# A comparison of band gaps among crystals that contain sulfur

The following table summarises calculated band gaps for 12 crystals that contain sulfur, obtained with PBEsol0 in PySCF. Before these calculations, the structures were relaxed with a different method, PBE. Of the quantities in the table, the mean atomic mass is the one that follows from the formula rather than from a calculation.

\begin{tabular}{lrrr}
\hline
crystal & structure & mean atomic mass (u) & band gap (eV) \\
\hline
SnPb3Te3S & P4/mmm & 144 & 1.085 \\
Hg2SeS & P-4m2 & 128 & 0.000 \\
Ge2Sn2Te3S & Cm & 100 & 1.371 \\
Cd2HgS3 & P3m1 & 87 & 1.615 \\
Cd2SeS & R3m & 84 & 1.924 \\
CuAg2TeS3I & Cm & 79 & 2.039 \\
CdS & zinc blende & 72 & 2.474 \\
CdS & wurtzite & 72 & 2.434 \\
ZnCdSeS & Pm & 72 & 2.205 \\
Ge2SeS & Pmm2 & 64 & 0.976 \\
Zn2SeS & R3m & 60 & 2.805 \\
AlGaCu2S4 & P-3m1 & 44 & 2.338 \\
\hline
\end{tabular}

The mean atomic mass and the band gap broadly move in opposite directions. Where the mean atomic mass is higher, the band gap is usually smaller. The trend does not hold for every pair. For Cd2SeS the mean atomic mass is 84 u, higher than the 64 u of Ge2SeS, but the band gap of Cd2SeS is 1.924 eV, which is larger than the 0.976 eV found for Ge2SeS. The band gap ranges from 0.000 eV for Hg2SeS to 2.805 eV for Zn2SeS.